Crystals that contain oxygen, Young's modulus, transverse speed of sound, mean nearest-neighbour distance and longitudinal speed of sound

Values for Young's modulus, transverse speed of sound, mean nearest-neighbour distance and longitudinal speed of sound of 9 crystals that contain oxygen come from PBEsol calculations run in the unnamed plane-wave code.

```json
[
  {"crystal": "Sc4Ga2Ge3O15", "structure": "Cc", "Young's modulus (GPa)": 162.70, "transverse speed of sound (km/s)": 3.72, "mean nearest-neighbour distance (Å)": 1.86, "longitudinal speed of sound (km/s)": 7.2},
  {"crystal": "TiSiO4", "structure": "C2", "Young's modulus (GPa)": 31.05, "transverse speed of sound (km/s)": 2.58, "mean nearest-neighbour distance (Å)": 1.69, "longitudinal speed of sound (km/s)": 3.8},
  {"crystal": "BaSr5O6", "structure": "P-62m", "Young's modulus (GPa)": 112.19, "transverse speed of sound (km/s)": 2.83, "mean nearest-neighbour distance (Å)": 2.52, "longitudinal speed of sound (km/s)": 5.2},
  {"crystal": "GeO2", "structure": "Pbcn", "Young's modulus (GPa)": 337.59, "transverse speed of sound (km/s)": 4.61, "mean nearest-neighbour distance (Å)": 1.88, "longitudinal speed of sound (km/s)": 8.2},
  {"crystal": "ScInCu2O4", "structure": "C2/m", "Young's modulus (GPa)": 107.82, "transverse speed of sound (km/s)": 2.66, "mean nearest-neighbour distance (Å)": 1.90, "longitudinal speed of sound (km/s)": 5.9},
  {"crystal": "Mg2TiSiO6", "structure": "R3", "Young's modulus (GPa)": 255.91, "transverse speed of sound (km/s)": 5.11, "mean nearest-neighbour distance (Å)": 1.86, "longitudinal speed of sound (km/s)": 9.1},
  {"crystal": "ZrAl2O5", "structure": "Cmcm", "Young's modulus (GPa)": 203.24, "transverse speed of sound (km/s)": 4.32, "mean nearest-neighbour distance (Å)": 1.89, "longitudinal speed of sound (km/s)": 8.0},
  {"crystal": "KSbO2", "structure": "R-3m", "Young's modulus (GPa)": 99.71, "transverse speed of sound (km/s)": 2.81, "mean nearest-neighbour distance (Å)": 2.46, "longitudinal speed of sound (km/s)": 5.2},
  {"crystal": "Ba2NbInO6", "structure": "P4/mmm", "Young's modulus (GPa)": 210.08, "transverse speed of sound (km/s)": 3.51, "mean nearest-neighbour distance (Å)": 2.17, "longitudinal speed of sound (km/s)": 6.2}
]
```

GeO2 has the highest Young's modulus (337.59 GPa), TiSiO4 the lowest (31.05 GPa). A higher transverse speed of sound usually goes with a higher Young's modulus. Sc4Ga2Ge3O15 and Ba2NbInO6 go against this: Sc4Ga2Ge3O15 has the higher transverse speed of sound (3.72 km/s vs 3.51 km/s), yet its Young's modulus is lower (162.70 GPa vs 210.08 GPa).